## Calculated band gaps of crystals that contain iron

Below we give the band gaps for 10 crystals that contain iron, as calculated with G0W0@PBE in VASP. A preceding relaxation with PBEsol provides the crystal structures used here. We obtain the mean atomic mass from the chemical formula, not from the calculations.

```
crystal      structure  band gap (eV)  mean atomic mass (u)
FeSbS           P2_1/c            0.9                    70
BaCdFeH6         F-43m            1.9                    35
MnFe         CsCl type            0.0                    55
NbFeBi    half-Heusler            0.4                   119
FeTeS           Pmn2_1            0.7                    72
TiFeTe    half-Heusler            1.2                    77
BaSrFeH6         F-43m            2.1                    32
Sr2FeH6          Fm-3m            2.4                    26
Mg2FeH6          Fm-3m            2.9                    12
FeP2              Pnnm            0.5                    39
```

The mean atomic mass and the band gap run in opposite directions: where the mean atomic mass is higher, the band gap is usually smaller. The trend does not hold for TiFeTe and MnFe. Although the mean atomic mass of TiFeTe is higher (77 u against 55 u), its band gap is larger (1.2 eV against 0.0 eV). For the 4 entries that contain hydrogen, the average band gap comes to 2.3 eV, while the remaining entries average 0.6 eV.